The table below lists the Fermi velocity, density of states near the Fermi level and mean nearest-neighbour distance of 12 elemental crystals, calculated with optB88-vdW in CP2K 2026.2.

| crystal | mean Fermi velocity (×10⁵ m/s) | DOS within 0.2 eV of the Fermi level (states/eV per atom) | mean nearest-neighbour distance (Å) |
|---|---|---|---|
| Na (bcc) | 10.99 | 0.447 | 3.612 |
| Ba (bcc) | 3.60 | 1.078 | 4.314 |
| In (bcc) | 13.90 | 0.483 | 3.329 |
| Ag (R-3m) | 13.47 | 0.283 | 2.953 |
| Li (bcc) | 8.69 | 0.463 | 2.973 |
| Re (fcc) | 7.14 | 0.887 | 2.767 |
| Ag (P6_3/mmc) | 13.85 | 0.282 | 2.956 |
| Cu (fcc) | 11.03 | 0.303 | 2.584 |
| Pd (R-3m) | 2.19 | 2.375 | 2.785 |
| K (bcc) | 8.22 | 0.749 | 4.543 |
| Ag (bcc) | 14.03 | 0.280 | 2.871 |
| Al (P6_3/mmc) | 13.08 | 0.415 | 2.851 |

In this table, the mean nearest-neighbour distance and the density of states near the Fermi level show no clear relation. With a mean nearest-neighbour distance of 2.767 Å, Re is very close to Pd at 2.785 Å. In density of states near the Fermi level, however, the two are well apart, at 0.887 states/eV per atom and 2.375 states/eV per atom. Of all the crystals listed, K comes out with the largest mean nearest-neighbour distance (4.543 Å), while Cu has the smallest (2.584 Å).